In the following table, 18 elemental crystals are compared by their Fermi velocity and density of states near the Fermi level, as calculated with PBEsol in FLEUR MaX-R8.1. The crystal structures were relaxed beforehand with LDA.

| crystal | structure | mean Fermi velocity (×10⁵ m/s) | DOS within 0.2 eV of the Fermi level (states/eV per atom) |
|---|---|---|---|
| Nb | bcc | 5.9 | 1.4 |
| Ag | fcc | 14.4 | 0.3 |
| Ti | bcc | 3.2 | 2.0 |
| Pt | fcc | 4.5 | 1.7 |
| In | hcp | 14.4 | 0.4 |
| Rh | fcc | 6.4 | 1.2 |
| Sm | hcp | 0.7 | 7.7 |
| Ni | fcc | 3.0 | 1.6 |
| Nb | hcp | 5.1 | 1.3 |
| Fe | bcc | 4.4 | 0.9 |
| Ti | hcp | 2.7 | 1.0 |
| Ta | hcp | 5.1 | 1.2 |
| Ir | fcc | 8.2 | 0.9 |
| Ta | bcc | 6.3 | 1.3 |
| Si | fcc | 18.6 | 0.4 |
| Mo | bcc | 8.2 | 0.6 |
| Cu | fcc | 11.0 | 0.3 |
| Fe | hcp | 3.9 | 1.1 |

As a rule, though with some exceptions, the density of states near the Fermi level is lower for crystals whose Fermi velocity is higher. Against this tendency, the density of states near the Fermi level of Nb (bcc) is higher than that of Ti (hcp), 1.4 states/eV per atom as opposed to 1.0 states/eV per atom, even though Nb (bcc) has the higher Fermi velocity of the two (5.9 ×10⁵ m/s as opposed to 2.7 ×10⁵ m/s).